Here are 11 crystals of space group P-6m2, each with its minimum optical phonon frequency and elastic constant C13. The numbers come from calculations with HSE06, run in the unnamed plane-wave code.

| crystal | min. optical phonon at Γ (cm⁻¹) | C13 (GPa) |
|---|---|---|
| TaRuGe | 120.0 | 103.43 |
| Ti3MoN4 | 238.7 | 108.86 |
| Ta3MoN4 | 161.0 | 175.73 |
| Sr2NiCuSb2 | 61.4 | 24.84 |
| Sr2NiCuAs2 | 75.7 | 29.66 |
| V3MoN4 | 268.1 | 148.26 |
| NbRuGe | 123.8 | 96.39 |
| RuMoGe | 105.8 | 93.67 |
| LaAlGa | 84.8 | 33.30 |
| VRuGe | 80.1 | 69.11 |
| Sr2NiCuP2 | 93.8 | 35.23 |

Of all the crystals here, Ta3MoN4 has the highest elastic constant C13, at 175.73 GPa. Sr2NiCuSb2 has the lowest, at 24.84 GPa. Crystals with a higher minimum optical phonon frequency tend to have a higher elastic constant C13 as well. Ti3MoN4 and Ta3MoN4 go against this tendency. Ti3MoN4 has the higher minimum optical phonon frequency, 238.7 cm⁻¹ against 161.0 cm⁻¹. Yet its elastic constant C13 is lower, 108.86 GPa against 175.73 GPa. The series Sr2NiCuP2 35.23 GPa, Sr2NiCuAs2 29.66 GPa, Sr2NiCuSb2 24.84 GPa swaps one element for the next one down its group. Each swap lowers the elastic constant C13. These results say nothing about whether each crystal can be made. Some of them are purely theoretical.